Here we look at 15 crystals of space group P4/mmm. For each one, PET-OMat-S+D3(BJ) calculations in UPET 0.3.1 gave the Debye temperature and mean nearest-neighbour distance shown in the table.

```
crystal,elastic Debye temperature (K),mean nearest-neighbour distance (Å)
CsNaPb2Br6,138,3.215
Mg3ZnO4,776,2.106
YSc2AlN4,801,2.092
YSc5N6,821,2.219
ScInN2,616,2.285
K2CuCl4,210,2.544
CsNaPb2Cl6,169,3.077
RbKIBr,134,3.469
Rb2ICl,142,3.558
Sc2AlGaN4,850,2.131
Sc2AlInN4,741,2.102
SrCaH4,485,2.391
KAgBr2,163,3.050
Sc5InN6,769,2.226
K4SeS,201,3.216
```

The mean nearest-neighbour distance ranges from 2.092 Å for YSc2AlN4 up to 3.558 Å for Rb2ICl. In most cases a crystal with a larger mean nearest-neighbour distance than another has a lower Debye temperature. An exception is YSc5N6: its mean nearest-neighbour distance is larger than that of Sc2AlInN4 (2.219 Å against 2.102 Å), yet its Debye temperature is higher (821 K against 741 K). Sc2AlGaN4 is another exception: its mean nearest-neighbour distance is larger than that of YSc2AlN4 (2.131 Å against 2.092 Å), yet its Debye temperature is higher (850 K against 801 K).